Listed are 10 films with (11-20) faces that contain carbon with their electron affinity, ionisation energy and band gap, as calculated in Quantum ESPRESSO with LDA.

```
crystal           crystal structure             film  electron affinity (eV)  ionisation energy (eV)  band gap (eV)
NaCNO(11-20)                    R3m            6.9 Å                     1.9                     6.5            4.5
SnC(11-20)                 wurtzite  3.5 Å, H-capped                     2.0                     5.6            3.6
Al2CO(11-20)                  P-6m2            3.4 Å                     3.5                     5.7            2.2
VTl2CS(11-20)                 P-6m2            3.4 Å                     3.6                     3.8            0.2
GeSn2C(11-20)                   R3m            3.9 Å                     4.3                     4.8            0.5
SiGe2C(11-20)                   R3m            3.5 Å                     4.4                     5.0            0.7
Ge3C(11-20)                    P3m1            7.2 Å                     4.4                     4.9            0.5
Si2GeC(11-20)                  P3m1            3.4 Å                     4.5                     5.1            0.6
Si2Ge5C(11-20)                 P3m1            3.8 Å                     4.5                     5.0            0.4
Si2Ge2SnC(11-20)               P3m1            3.8 Å                     4.5                     5.1            0.6
```

Where the ionisation energy was higher, the band gap was mostly larger too. Si2GeC(11-20) and SiGe2C(11-20) did not fit the tendency. Si2GeC(11-20) had the higher ionisation energy, 5.1 eV against 5.0 eV, and still the smaller band gap, 0.6 eV against 0.7 eV. In band gap, the table spanned 0.2 eV (VTl2CS(11-20)) to 4.5 eV (NaCNO(11-20)).